Table of effective electron mass and volume per atom for crystals of four elements

All values in the following table come from PBEsol+U calculations in SIESTA 5.4.2 and give the effective electron mass and volume per atom of 17 crystals of four elements.

| crystal | structure | electron mass (mₑ) | volume per atom (Å³) |
|---|---|---|---|
| AgMo2BiO8 | I-4 | 1.52 | 13.26 |
| TaNb2VO10 | P1 | 0.95 | 13.37 |
| Zr2HfTiO8 | P2 | 0.80 | 13.53 |
| Sr2ZrTiO6 | P4/mcc | 0.77 | 12.93 |
| Ca2TiSnO6 | R3 | 0.76 | 12.88 |
| NiSnBi2O6 | R3 | 0.76 | 13.12 |
| Na6CuAgO4 | R-3 | 0.70 | 15.17 |
| LaYCu2O4 | P2/m | 0.68 | 16.48 |
| KMnTlF4 | I4mm | 0.65 | 16.83 |
| Zr2HfTiS8 | P-4m2 | 0.56 | 19.54 |
| ScAlCu2O4 | P-3m1 | 0.55 | 11.36 |
| KNaMnF4 | I4mm | 0.55 | 15.50 |
| Zr2HfTiSe8 | P-4m2 | 0.50 | 23.01 |
| AlGaCu2O4 | P-3m1 | 0.48 | 10.56 |
| ScInCu2O4 | C2/m | 0.47 | 13.33 |
| GaInCu2O4 | P-3m1 | 0.39 | 12.52 |
| Ba2TiSnO6 | Amm2 | 0.32 | 13.58 |

Zr2HfTiSe8 shows the largest volume per atom in this set, 23.01 Å³, and AlGaCu2O4 the smallest, 10.56 Å³. We could not find any clear connection between the volume per atom and the effective electron mass in these crystals. AgMo2BiO8 and ScInCu2O4 match closely in volume per atom (13.26 Å³ versus 13.33 Å³) but are well apart in effective electron mass, where AgMo2BiO8 has 1.52 mₑ and ScInCu2O4 has 0.47 mₑ.